The table below gives the maximum gap near the Fermi level and distance to the site's neighbours of 9 point defects in crystals that contain lead, all calculated with PBE in SIESTA 5.4.2.

```
crystal    crystal structure                                           defect  max. gap near the Fermi level (eV)  mean distance to neighbours (Å)
SnPbTe2                 R-3m                                         14.3% Sb                               0.333                            3.165
Pb2SeS                P4/nmm                                            25% P                               0.252                            3.033
PbSe                  I4/mmm  6.25% Au, +1% biaxial strain in the (001) plane                               0.481                            2.951
MgPbSeS                  R3m                        P-doped, cell of 28 atoms                               0.870                            2.748
NbCoPb                  Imm2  12.5% Fe, +3% biaxial strain in the (110) plane                               0.487                            2.646
BaZr2PbO6               Pmm2                                         8.33% Cl                               2.986                            2.548
HfSnPb2O6               Amm2                                          16.7% N                               1.209                            2.186
NbAlPb2O6             P4/mmm                                          8.33% F                               1.464                            2.144
Ba2HfPbO6             P4/mmm                       Sb-doped, cell of 40 atoms                               0.669                            2.069
```

The distance to the site's neighbours ranges from 2.069 Å for Sb-doped Ba2HfPbO6 to 3.165 Å for SnPbTe2 with 14.3% Sb. Crystals with a larger maximum gap near the Fermi level tend to have a smaller distance to the site's neighbours, although the relation is not strict. Compared with Sb-doped Ba2HfPbO6, BaZr2PbO6 with 8.33% Cl has the larger maximum gap near the Fermi level (2.986 eV against 0.669 eV) and yet the larger distance to the site's neighbours (2.548 Å against 2.069 Å). The 4 crystals that contain oxygen have a mean distance to the site's neighbours of 2.237 Å, against 2.909 Å for the others.